# Maximum zone-centre phonon frequency without LO shift and transverse speed of sound in crystals of three elements, calculated values

PET-MAD-S 1.6 calculations in UPET 0.3.1 supply the maximum zone-centre phonon frequency without LO shift and transverse speed of sound for the 8 crystals of three elements of this table.

```
crystal	max. phonon at Γ, no LO shift (cm⁻¹)	transverse speed of sound (km/s)
Al2CdCu (P-3m1)	289.6	2.38
GaBiN2 (P4/mmm)	284.1	3.01
HfMo2N3 (C2/m)	577.8	3.96
VMoN2 (Pnnm)	606.9	5.01
TaWGe (P3m1)	247.9	2.24
ZnCdSe2 (Pmc2_1)	213.1	1.97
Ti4CN3 (Pmmm)	619.9	5.60
TaMoN2 (Pmm2)	556.9	3.39
```

The highest maximum zone-centre phonon frequency without LO shift is found for Ti4CN3 and the lowest for ZnCdSe2, with 619.9 cm⁻¹ and 213.1 cm⁻¹. As a rule, the transverse speed of sound is higher where the maximum zone-centre phonon frequency without LO shift is higher, with some exceptions. Al2CdCu has a higher maximum zone-centre phonon frequency without LO shift than GaBiN2 (289.6 cm⁻¹ against 284.1 cm⁻¹). Its transverse speed of sound, at 2.38 km/s, is nevertheless lower than the 3.01 km/s of GaBiN2.